### Formation energy, maximum zone-centre phonon frequency without LO shift, mean nearest-neighbour distance and band gap of crystals of three elements

The formation energy, maximum zone-centre phonon frequency without LO shift, mean nearest-neighbour distance and band gap shown for these 12 crystals of three elements are calculated values, obtained with PBEsol in Quantum ESPRESSO.

| crystal | structure | formation energy (eV/atom) | max. phonon at Γ, no LO shift (cm⁻¹) | mean nearest-neighbour distance (Å) | band gap (eV) |
|---|---|---|---|---|---|
| RbLiSe | P4/nmm | −1.1999 | 357.0 | 2.897 | 2.38 |
| CuAuSn | I4/mmm | −0.1241 | 183.1 | 2.666 | 0.00 |
| BSi2As | I-42d | −0.0607 | 746.7 | 2.112 | 0.00 |
| Mg2ZnS3 | P-3m1 | −1.1718 | 378.5 | 2.551 | 1.53 |
| CaLiN | Pnma | −0.7457 | 626.6 | 2.181 | 1.51 |
| Zr3HfO8 | C222 | −3.5293 | 787.9 | 2.061 | 4.00 |
| TiPtSi | half-Heusler | −0.9869 | 295.4 | 2.527 | 0.90 |
| YPd2Si2 | I4/mmm | −1.0137 | 454.9 | 2.524 | 0.00 |
| Na3Cl2F | I4/mmm | −2.0574 | 282.8 | 2.486 | 4.86 |
| TaAlC2 | R-3m | −0.1485 | 746.2 | 2.173 | 0.00 |
| TiInAu2 | Heusler | −0.3378 | 149.4 | 2.838 | 0.00 |
| CaLiF3 | cubic perovskite | −3.3969 | 585.4 | 2.000 | 6.54 |

TiInAu2 has the lowest maximum zone-centre phonon frequency without LO shift in the set, 149.4 cm⁻¹, while that of Zr3HfO8 is the highest, at 787.9 cm⁻¹. Sorting the table by maximum zone-centre phonon frequency without LO shift reveals a broad trend: crystals with a higher maximum zone-centre phonon frequency without LO shift mostly have a smaller mean nearest-neighbour distance. One pair that goes against it is Mg2ZnS3 and Na3Cl2F. Although Mg2ZnS3 has the higher maximum zone-centre phonon frequency without LO shift, 378.5 cm⁻¹ compared with 282.8 cm⁻¹, its mean nearest-neighbour distance of 2.551 Å is larger than the 2.486 Å of Na3Cl2F.